### Crystals that contain tungsten compared by Poisson's ratio, shear modulus, Debye temperature and volume per atom

For 17 crystals that contain tungsten, we calculated Poisson's ratio, shear modulus, Debye temperature and volume per atom with PET-OMat-S, using UPET 0.3.1. The results are given in the following table.

```
crystal     structure  Poisson's ratio  shear modulus (GPa)  elastic Debye temperature (K)  volume per atom (Å³)
WSnS4           P-4m2           0.2707                   30                          275.7                 21.33
HfW              Cmmm           0.3813                   44                          208.0                 18.41
TaNbW2           C2/m           0.3697                   67                          269.6                 17.11
TaW         CsCl type           0.3725                   66                          251.3                 17.08
TaNb4W8Mo        Amm2           0.3391                   89                          317.5                 16.80
Ta2W3Mo          Cmm2           0.3321                   93                          308.7                 16.73
NbW4             Fmmm           0.3148                  113                          341.2                 16.53
TaW6Mo           R-3m           0.3056                  124                          348.3                 16.33
Ti3WSi4          Pmm2           0.3255                   61                          428.1                 14.89
WMoSi2Ge2        C2/m           0.1975                  139                          520.4                 14.48
V2ReW         Heusler           0.3303                  100                          370.7                 14.31
W2MoSi4Ge2       C2/m           0.2037                  143                          530.8                 14.20
W3Si5Ge          Fmm2           0.2060                  151                          528.7                 13.95
TiWC           Pna2_1           0.3163                  103                          443.7                 12.64
TiTaCo9W         P3m1           0.2653                  121                          481.0                 11.67
ZrHf2WN4         Cmmm           0.3371                  103                          425.5                 11.36
Hf3W3CN5         P3m1           0.3215                  119                          426.5                 11.06
```

- There is a general tendency for the Poisson's ratio to be lower in crystals whose Debye temperature is higher.
- An exception is found in ZrHf2WN4 and WSnS4. The Debye temperature is 425.5 K for ZrHf2WN4 and 275.7 K for WSnS4, so ZrHf2WN4 has the higher Debye temperature, while its Poisson's ratio, 0.3371, is higher than that of WSnS4, 0.2707.
- The same kind of deviation is seen between Ti3WSi4 and TaW6Mo. The Debye temperature of Ti3WSi4 is higher than that of TaW6Mo (428.1 K and 348.3 K), and yet the Poisson's ratio of Ti3WSi4 is higher, at 0.3255 against 0.3056.
- Averaged over the 3 crystals that contain germanium, the Poisson's ratio is 0.2024. For the remaining crystals the average is 0.3273.